Computed mean nearest-neighbour distance and effective electron mass across crystals that contain sulfur

Calculations with r2SCAN in GPAW gave the mean nearest-neighbour distance and effective electron mass shown here. The set covers 11 crystals that contain sulfur. The column of mean atomic mass needs no calculation. The formula fixes it.

| crystal | mean nearest-neighbour distance (Å) | electron mass (mₑ) | mean atomic mass (u) |
|---|---|---|---|
| Cd2HgTe2S (Imm2) | 2.71 | 0.06 | 118.8 |
| AlAgTeS (Pmm2) | 2.54 | 0.19 | 73.6 |
| MgCdSeS (Pmm2) | 2.51 | 0.20 | 61.9 |
| GaCdS2Cl (P2/m) | 2.47 | 0.23 | 56.3 |
| GaAgSeS (I2_12_12_1) | 2.40 | 0.14 | 72.2 |
| Ag2S (Pn-3m) | 2.34 | 0.36 | 82.6 |
| HfZnCu2S4 (I-4) | 2.33 | 0.59 | 62.4 |
| TaCu3S4 (P-43m) | 2.33 | 1.21 | 62.5 |
| VCu3Se3S (R3m) | 2.29 | 1.66 | 63.8 |
| FeS2 (Pnnm) | 2.22 | 1.57 | 40.0 |
| CdCS3 (R-3c) | 1.91 | 0.53 | 44.1 |

- Top of the range in effective electron mass: VCu3Se3S, 1.66 mₑ. Bottom: Cd2HgTe2S, 0.06 mₑ.
- A larger mean nearest-neighbour distance usually goes with a smaller effective electron mass in this table.
- Not all pairs follow the trend. MgCdSeS has a larger mean nearest-neighbour distance than GaAgSeS (2.51 Å vs. 2.40 Å). Its effective electron mass is larger, though: 0.20 mₑ vs. 0.14 mₑ.